## Computed c-axis phonon-limited resistivity at 300 K, Young's modulus and Debye temperature for a set of crystals of space group P4/mmm

For 10 crystals of space group P4/mmm, the c-axis phonon-limited resistivity at 300 K, Young's modulus and Debye temperature were calculated with PBEsol in the unnamed plane-wave code. The values are given below.

```
crystal   c-axis phonon-limited resistivity at 300 K (μΩ cm)  Young's modulus (GPa)  elastic Debye temperature (K)
In4NiAg                                                    9                   74.7                          223.2
TiTaGe2                                                   41                  145.3                          318.1
HfRu2Ge                                                   88                  207.2                          336.0
Ti2InW                                                    38                  184.2                          351.7
Ti2NiMo                                                   36                  135.3                          360.1
Ti5Cu3                                                    43                  138.4                          398.3
TiAlMo2                                                   10                  200.2                          437.0
AlRu2Si                                                    7                  331.1                          557.6
TiTaB2                                                     6                  341.2                          569.8
KSrTi2O6                                                  53                  259.7                          700.1
```

No tendency linking the c-axis phonon-limited resistivity at 300 K to the Debye temperature can be made out from these values. C-axis phonon-limited resistivity at 300 K: maximum for HfRu2Ge (88 μΩ cm), minimum for TiTaB2 (6 μΩ cm).